Calculated maximum gap near the Fermi level and maximum atomic spin moment of point defects in crystals that contain nickel

Values of maximum gap near the Fermi level and maximum atomic spin moment are given for 10 point defects in crystals that contain nickel. All were obtained from HSE06 calculations performed with the unnamed code. The structures used here had been relaxed previously with a separate method, r2SCAN.

```
crystal      crystal structure                               defect  max. gap near the Fermi level (eV)  max. spin moment of an atom (μB)
MnNiF6                     R-3  Mn-on-Ni antisite, cell of 32 atoms                                 1.3                             4.113
NiMoO4                    P2/c           Fe-doped, cell of 24 atoms                                 1.2                             3.513
Ta2NiO6               P4_2/mnm           Al-doped, cell of 36 atoms                                 3.4                             1.742
GeNi2O4                 spinel           Cl-doped, cell of 56 atoms                                 1.3                             1.741
Ni2SiO4                 spinel           Nb-doped, cell of 28 atoms                                 3.1                             1.738
TiNiO3                     R-3            F-doped, cell of 40 atoms                                 3.1                             1.736
Sr2NiTeO6                 I4/m           Ca-doped, cell of 50 atoms                                 3.7                             1.730
ZrHf2Ni4Sb4              I-42m           Co-doped, cell of 44 atoms                                 0.8                             1.254
Mg6NiO8                  Fm-3m    Li interstitial, cell of 61 atoms                                 2.2                             0.892
BaNiO2                    Cmcm           Cu-doped, cell of 32 atoms                                 2.6                             0.650
```

Ca-doped Sr2NiTeO6 has the largest maximum gap near the Fermi level in the table, 3.7 eV. The smallest value, 0.8 eV, belongs to Co-doped ZrHf2Ni4Sb4. The maximum gap near the Fermi level does not vary in any consistent way with the maximum atomic spin moment among these crystals. Although their maximum atomic spin moment is almost equal, 1.742 μB for Al-doped Ta2NiO6 and 1.741 μB for Cl-doped GeNi2O4, the two differ clearly in maximum gap near the Fermi level: 3.4 eV against 1.3 eV.